**Overview of band gap and mean nearest-neighbour distance in single layers that contain sulfur**

GPAW calculations at the PBE level provide the band gap and mean nearest-neighbour distance listed here for 7 single layers that contain sulfur.

| crystal | band gap (eV) | mean nearest-neighbour distance (Å) |
|---|---|---|
| TaMo2SeS5 | 0.00 | 2.438 |
| TaNbTe2SeS | 0.00 | 2.589 |
| Ge3SnSe4S4 | 0.31 | 2.517 |
| InSbS3 | 1.01 | 2.656 |
| Pb4TeSe2S | 1.25 | 2.826 |
| Mo3SeS5 | 1.62 | 2.426 |
| Mg2SnSe6S | 1.67 | 2.525 |

There is no clear link between band gap and mean nearest-neighbour distance among these crystals.